Crystals of space group Pmm2 that contain carbon: Fermi velocity, lattice parameter a and density of states near the Fermi level

We list 12 crystals of space group Pmm2 that contain carbon in the table below. Each row shows the Fermi velocity, lattice parameter a and density of states near the Fermi level of one crystal. These values were computed with PBE in CP2K.

| crystal | mean Fermi velocity (×10⁵ m/s) | a (Å) | DOS within 0.2 eV of the Fermi level (states/eV per atom) |
|---|---|---|---|
| TiMoSnC | 2.29 | 3.0781 | 1.12 |
| ZrMoSnC | 2.83 | 3.1668 | 0.95 |
| TiTaC2 | 2.70 | 2.8039 | 0.81 |
| ZrVSnC | 2.65 | 3.0983 | 0.78 |
| ZrWC2 | 2.95 | 2.8762 | 0.77 |
| VWC2 | 2.95 | 2.7733 | 0.74 |
| HfSiSnC | 3.22 | 3.0665 | 0.72 |
| NbWC2 | 3.60 | 2.8608 | 0.62 |
| TaWC2 | 3.64 | 2.8567 | 0.62 |
| TaNbSiC | 2.92 | 2.8935 | 0.56 |
| GeSnPbC | 6.70 | 3.7217 | 0.33 |
| Si2SnC | 8.58 | 3.2574 | 0.25 |

No clear link between the density of states near the Fermi level and the lattice parameter a appears in this table.